Defect formation energy and outward shift of the neighbours for titanium vacancies: calculated values

The following table holds calculated values of the defect formation energy and outward shift of the neighbours for 8 titanium vacancies. The calculations were done with PET-OMat-S in UPET 0.3.1.

```
crystal   crystal structure                                                                               defect  defect formation energy (eV)  mean outward shift of neighbours (Å)
Ti3NbSi4               Pmmm  Ti vacancy (site 3 of 3), −1.2% biaxial strain in the (001) plane, cell of 31 atoms                           1.5                                 -0.07
TiNbSi4                F222                                                         Ti vacancy, cell of 35 atoms                           4.1                                 -0.04
Ti2NbAl9               C2/m                                                         Ti vacancy, cell of 35 atoms                           2.3                                 -0.02
TiTaRe2             Heusler                                                         Ti vacancy, cell of 31 atoms                           5.4                                 -0.01
HfTi2N2O               I4mm                                   Ti vacancy (next to 5 N and 1 O), cell of 29 atoms                           1.3                                  0.06
Ti3SiC2            P6_3/mmc                                           Ti vacancy (6-fold site), cell of 47 atoms                           7.2                                  0.07
TiC                P6_3/mmc                                                         Ti vacancy, cell of 31 atoms                           7.1                                  0.10
HfTi3O8                  P2                                           Ti vacancy (site 2 of 3), cell of 23 atoms                          14.9                                  0.17
```

The outward shift of the neighbours is largest for the Ti vacancy in HfTi3O8 (0.17 Å) and smallest for the Ti vacancy in Ti3NbSi4 (-0.07 Å). A tendency can be seen for the defect formation energy to be higher where the outward shift of the neighbours is larger.

Against this tendency, the Ti vacancy in HfTi2N2O has a larger outward shift of the neighbours than the Ti vacancy in TiNbSi4 (0.06 Å against -0.04 Å) and still a lower defect formation energy (1.3 eV against 4.1 eV). Averaged over the 3 crystals that contain niobium, the outward shift of the neighbours comes to -0.04 Å. The other crystals give a mean of 0.08 Å. The energies listed are for neutral defects, where atoms are exchanged with the pure elements.